Crystals of space group R-3m that contain nickel: net spin moment per atom and volume per atom

This report covers 11 crystals of space group R-3m that contain nickel. Their net spin moment per atom and volume per atom were obtained from PBE calculations carried out with VASP 6.6.1. The mean atomic mass is included for reference and is simply worked out from the formula of each crystal.

| crystal | mean atomic mass (u) | net moment per atom (μB) | volume per atom (Å³) |
|---|---|---|---|
| Li3FeNi3O8 | 25.4 | 0.2 | 9.1 |
| Ca3Al7Ni2 | 35.5 | 0.0 | 18.9 |
| Ca3Sc2Ni13 | 54.1 | 0.1 | 14.1 |
| Ni3AuSi6 | 54.2 | 0.0 | 14.0 |
| ScCoNi2 | 55.3 | 0.4 | 12.8 |
| Fe5Ni | 56.3 | 2.3 | 13.8 |
| Ca3Ga7Ni2 | 60.5 | 0.0 | 18.6 |
| Mn7Ni8Sn | 60.8 | 1.9 | 12.8 |
| K4In2Ni7 | 61.3 | 0.0 | 23.2 |
| Mn2Ni4HgGe | 77.2 | 1.0 | 13.1 |
| ZrHf2Fe6Ni3 | 79.9 | 1.0 | 13.5 |

The largest volume per atom belongs to K4In2Ni7 (23.2 Å³), the smallest volume per atom to Li3FeNi3O8 (9.1 Å³). There is a tendency in the table: a larger volume per atom mostly comes with a smaller net spin moment per atom. An example that breaks the trend is Fe5Ni, which has a larger volume per atom than Li3FeNi3O8 (13.8 Å³ and 9.1 Å³) but a net spin moment per atom that is larger (2.3 μB and 0.2 μB). The 3 crystals that contain iron have a mean volume per atom of 12.1 Å³, the others one of 15.9 Å³. With nearly equal volume per atom (14.0 Å³ and 13.8 Å³), Ni3AuSi6 and Fe5Ni still end up with quite different values of the net spin moment per atom, 0.0 μB and 2.3 μB.